### On the band gap and effective hole mass of crystals that contain oxygen

The table below lists the band gap and effective hole mass of 7 crystals that contain oxygen, which I calculated with vdW-DF-cx in SIESTA. The crystal structures had been relaxed beforehand with a different method, PBE. The mean atomic mass in the table is not a result of the calculations. It follows directly from the formula.

| crystal | structure | band gap (eV) | mean atomic mass (u) | hole mass (mₑ) |
|---|---|---|---|---|
| CaSc2HfO6 | R32 | 2.94 | 40.45 | 0.785 |
| La2HfPbO6 | R-3 | 2.55 | 75.95 | 0.938 |
| Ge3SnO8 | Immm | 0.60 | 38.72 | 1.369 |
| TiGe3O8 | Immm | 1.45 | 32.81 | 1.500 |
| ZrGe3O8 | P2/m | 0.97 | 36.43 | 1.578 |
| ZrHf3O8 | P2/m | 3.58 | 62.89 | 1.998 |
| Sr4AlSbO8 | C2/m | 2.32 | 44.80 | 2.574 |

If I compare two crystals from the table, the one with the higher mean atomic mass more often than not has the larger band gap. I would point to Ge3SnO8 and TiGe3O8 as a case that goes against this. Although Ge3SnO8 has the higher mean atomic mass (38.72 u, compared with 32.81 u), its band gap (0.60 eV) is smaller than that of TiGe3O8 (1.45 eV). At one end of the range in band gap stands ZrHf3O8 with 3.58 eV, at the other Ge3SnO8 with 0.60 eV. The mean band gap is 1.01 eV for the 3 crystals that contain germanium and 2.85 eV for all others. Keep in mind that some of these crystals exist only on paper, and calculations like these do not show which of them can be made.